Calculation setup: SevenNet-0, code SevenNet. The table gives Young's modulus, elastic constant C44 and elastic constant C11 for 10 crystals of space group I4_1md.

```
crystal  Young's modulus (GPa)  C44 (GPa)  C11 (GPa)
NbN                        375     128.56        559
CrMoB2                     237      89.63        389
FeMoB2                     157      58.06        334
Al2TeS2                     36      16.34         46
NbP                        183      62.34        291
NbAs                       126      37.77        229
TiMoB2                     268     100.64        367
YTaO4                      164      67.55        344
RuWO4                      162      56.45        411
TaAs                       133      41.05        247
```

Elastic constant C44 tends to follow Young's modulus: the entries with a higher Young's modulus mostly show a higher elastic constant C44. NbP and YTaO4 do not fit the tendency. The Young's modulus of NbP is higher (183 GPa against 164 GPa), while its elastic constant C44 is lower (62.34 GPa against 67.55 GPa).

The Young's modulus of NbN is the highest in the set (375 GPa), and that of Al2TeS2 is the lowest (36 GPa). For NbN 375 GPa, NbP 183 GPa, NbAs 126 GPa, where one element moves down its group, each step gives a smaller value of Young's modulus.